### Table: mean nearest-neighbour distance and density of states near the Fermi level of crystals that contain zirconium

The following 12 crystals that contain zirconium were calculated with PBEsol in GPAW. The table gives their mean nearest-neighbour distance and density of states near the Fermi level.

```
crystal,mean nearest-neighbour distance (Å),DOS within 0.2 eV of the Fermi level (states/eV per atom)
ZrB2 (P6/mmm),2.055,0.104
Zr2NbN3 (P-3m1),2.233,0.377
Zr4CN2 (I4/mmm),2.250,0.507
Zr2HfN3 (P-3m1),2.254,0.300
ZrV2C (Cmcm),2.265,0.742
Zr2V3Ni (R-3m),2.659,1.146
Zr3Al3Ag2Pd (P-62m),2.666,0.516
Sc2ZrAs2Se2 (Pmmm),2.666,0.389
Zr2SiGe (C2/m),2.722,0.417
ZrTaGe2 (Pmm2),2.776,0.475
ZrHfAl6 (I4mm),2.815,0.282
ZrWTe8 (P422),2.834,0.278
```

Sorting by density of states near the Fermi level does not produce any recognizable order in the mean nearest-neighbour distance.